Work function and density of states near the Fermi level of films that contain copper

The table lists the work function and density of states near the Fermi level of 9 films that contain copper. All values were calculated with PBEsol+D3(BJ) in GPAW 26.7.0. The atomic positions and cell shapes had been optimised with PBE in advance.

```
crystal        crystal structure                     film  work function (eV)  DOS within 0.2 eV of the Fermi level (states/eV per atom)
CuAu(11-20)              WC type                    7.1 Å                4.53                                                      0.287
ZnCu(110)              CsCl type                   10.5 Å                4.73                                                      0.352
Li2Zn3Cu(111)                  –  11 Å, Cu at the surface                4.39                                                      0.381
Al3Cu2(10-10)              P-3m1                   10.8 Å                4.51                                                      0.387
Cu2AgSn(100)                Ama2                    6.7 Å                4.59                                                      0.405
Cu2As(001)                P4/nmm                   17.8 Å                4.83                                                      0.412
AlCu3(100)                  Pmmn                    6.4 Å                4.87                                                      0.419
CuO(101)                P4_2/mmc                    5.1 Å                5.26                                                      0.720
CuAgS2(010)               P2_1/c                    4.7 Å                6.02                                                      0.987
```

- At 0.987 states/eV per atom, the density of states near the Fermi level of CuAgS2(010) is the highest in the set. At 0.287 states/eV per atom, that of CuAu(11-20) is the lowest.
- Crystals with a higher density of states near the Fermi level tend to have a larger work function.
- Li2Zn3Cu(111) runs against this tendency when compared with CuAu(11-20). Its density of states near the Fermi level is higher, with 0.381 states/eV per atom as opposed to 0.287 states/eV per atom. Its work function, however, is smaller, with 4.39 eV as opposed to 4.53 eV.